### Calculated maximum gap near the Fermi level and outward shift of the neighbours for point defects in crystals that contain phosphorus

We look at 7 point defects in crystals that contain phosphorus. Their maximum gap near the Fermi level and outward shift of the neighbours were calculated with r2SCAN+D3(BJ)-ATM. The code was the unnamed code.

```
crystal     crystal structure                                                                                         defect  max. gap near the Fermi level (eV)  mean outward shift of neighbours (Å)
Al2InP3                  P3m1  P vacancy (next to 1 Al and 3 In), −2.4% biaxial strain in the (0001) plane, cell of 23 atoms                                0.66                                -0.187
SrCaCd4P4                C2/m                                      P vacancy (next to 2 Ca, 4 Cd and 1 Sr), cell of 29 atoms                                0.68                                -0.082
Ga2AsP                     Pm                                                     Ga vacancy (site 6 of 6), cell of 23 atoms                                1.38                                -0.078
AlP                  wurtzite                                                             P-on-Al antisite, cell of 48 atoms                                1.17                                 0.037
ZrPCl                    P3m1                         Cl vacancy, +2.4% biaxial strain in the (0001) plane, cell of 26 atoms                                1.33                                 0.117
Al2In2AsP3               Amm2                                              In-on-Al antisite (next to 4 P), cell of 32 atoms                                1.71                                 0.142
AlIn3P4                 P-43m                                                            In-on-Al antisite, cell of 32 atoms                                1.67                                 0.150
```

The In-on-Al antisite in Al2In2AsP3 has the largest maximum gap near the Fermi level, at 1.71 eV. The P vacancy in Al2InP3 has the smallest, at 0.66 eV. Outward shift of the neighbours and maximum gap near the Fermi level tend to go together. Where the outward shift of the neighbours is larger, the maximum gap near the Fermi level is usually larger too. The P-on-Al antisite in AlP and the Ga vacancy in Ga2AsP are one exception. The outward shift of the neighbours of the P-on-Al antisite in AlP is larger (0.037 Å against -0.078 Å). But its maximum gap near the Fermi level is smaller (1.17 eV against 1.38 eV).